Below are 18 crystals of space group Pnma. For each, the volume per atom and density were calculated. The calculations used PBE in VASP.

| crystal | volume per atom (Å³) | density (g/cm³) |
|---|---|---|
| Na | 38.4 | 1.0 |
| ZrBiBr | 29.8 | 7.1 |
| Y3Ir | 27.2 | 7.0 |
| Cl | 26.8 | 2.2 |
| Sc | 24.7 | 3.0 |
| GeSe | 24.6 | 5.1 |
| GeS | 21.9 | 4.0 |
| NaRh | 19.8 | 5.3 |
| BaH2 | 18.8 | 4.1 |
| Mo | 16.0 | 9.9 |
| SmScO3 | 13.0 | 6.2 |
| GdScO3 | 12.7 | 6.6 |
| SiC | 12.0 | 2.8 |
| NbH | 10.4 | 7.5 |
| PN | 10.2 | 3.7 |
| AlO2 | 9.3 | 3.5 |
| LiF | 8.3 | 2.6 |
| SiCN | 8.1 | 3.7 |

The density is highest for Mo and lowest for Na. The values are 9.9 g/cm³ and 1.0 g/cm³. Here the volume per atom does not follow the density in any clear pattern. To get the density, divide the mean atomic mass by the volume per atom. Use u for the mass and Å³ for the volume. Then multiply by 1.6605 for g/cm³.